### Computed layer spacing and mean nearest-neighbour distance for sheets that contain bismuth

Using SevenNet, SevenNet-0+D3(BJ) calculations were carried out for 10 sheets that contain bismuth. The table holds their calculated layer spacing and mean nearest-neighbour distance.

```
crystal                        form  layer spacing (Å)  mean nearest-neighbour distance (Å)
Bi2Te3         parallel, Te over Te             11.029                                 3.09
BiI3                       2 layers              6.934                                 3.09
Bi2Te2Se                   3 layers              9.990                                 3.05
Bi2Sb2Te5Se                3 layers             10.069                                 3.02
BiTeCl                     4 layers              6.332                                 2.99
Bi3SbTe4Se2                2 layers              9.984                                 2.98
ScBi2SbTe4Se2              2 layers              9.918                                 2.89
LaBiI2O2                   2 layers              9.156                                 2.72
Bi2S3                      2 layers              5.682                                 2.68
BiSe2                      3 layers              4.650                                 2.65
```

A larger mean nearest-neighbour distance tended to go with a larger layer spacing. Against this, BiI3 had a larger mean nearest-neighbour distance than Bi3SbTe4Se2 (3.09 Å and 2.98 Å), while its layer spacing was smaller (6.934 Å and 9.984 Å).

BiTeCl and ScBi2SbTe4Se2 formed a further exception. BiTeCl had the larger mean nearest-neighbour distance (2.99 Å against 2.89 Å), yet its layer spacing was smaller (6.332 Å against 9.918 Å). Averaged over the 6 crystals that contain tellurium, the layer spacing was 9.554 Å, against 6.606 Å for the rest.